The band gap, ionisation energy and electron affinity of films with (001) faces that contain oxygen, as calculated

The table lists band gap, ionisation energy and electron affinity for 13 films with (001) faces that contain oxygen. I calculated every value with HSE06@PBE, running GPAW. All structures had been relaxed beforehand with PBE.

| crystal | crystal structure | film | band gap (eV) | ionisation energy (eV) | electron affinity (eV) |
|---|---|---|---|---|---|
| BaO2(001) | I4/mmm | 6.9 Å | 4.229 | 5.707 | 1.48 |
| MgO(001) | rock salt | 8.5 Å | 5.047 | 6.530 | 1.48 |
| ZrO2(001) | I4_1/amd | 10.8 Å | 5.088 | 7.148 | 2.06 |
| HfSiO4(001) | P2_1/c | 5.0 Å | 5.045 | 7.396 | 2.35 |
| ZrSO(001) | P2_13 | 5.7 Å | 3.522 | 6.176 | 2.65 |
| ZrHfO4(001) | P2_1/c | 5.4 Å | 5.234 | 7.914 | 2.68 |
| MgSiO3(001) | – | 7 Å, O at the surface | 5.036 | 8.027 | 2.99 |
| NbInO4(001) | P2/c | 7.8 Å | 4.275 | 7.813 | 3.54 |
| Si2SeO3(001) | – | 7 Å, Se at the surface | 3.543 | 7.180 | 3.64 |
| ZnO(001) | rock salt | 6.5 Å | 2.290 | 6.554 | 4.26 |
| ZrGeSO3(001) | – | 11 Å, S at the surface | 2.353 | 6.717 | 4.36 |
| Si2SnO6(001) | C2/c | 10.2 Å | 3.041 | 8.659 | 5.62 |
| SnO2(001) | rutile | 6.5 Å | 2.210 | 8.341 | 6.13 |

On the whole, the band gap falls as the electron affinity rises in this table. Against this, ZrHfO4(001) has a larger electron affinity than BaO2(001) (2.68 eV against 1.48 eV), while its band gap is larger: 5.234 eV against 4.229 eV. Although ZrSO(001) and ZrHfO4(001) are nearly matched in electron affinity (2.65 eV and 2.68 eV), their band gap is quite different, 3.522 eV for ZrSO(001) and 5.234 eV for ZrHfO4(001).